# Crystals of space group P3m1 that contain sulfur: calculated effective electron mass and lattice parameter a

We calculated the effective electron mass and lattice parameter a of 7 crystals of space group P3m1 that contain sulfur at the PBE+U level with VASP 6.6.1. The values are listed in the table below.

| crystal | electron mass (mₑ) | a (Å) |
|---|---|---|
| Zn2SeS | 0.155 | 3.923 |
| HgPbS2 | 0.180 | 4.277 |
| HgPb2SeS2 | 0.210 | 4.218 |
| MgPb2SeS2 | 0.272 | 4.102 |
| ZnPbSeS | 0.468 | 3.940 |
| ZnPbS2 | 0.468 | 3.914 |
| MgPbS2 | 0.500 | 4.135 |

Within this set, the lattice parameter a shows no systematic dependence on the effective electron mass. The effective electron mass ranges from 0.155 mₑ for Zn2SeS to 0.500 mₑ for MgPbS2.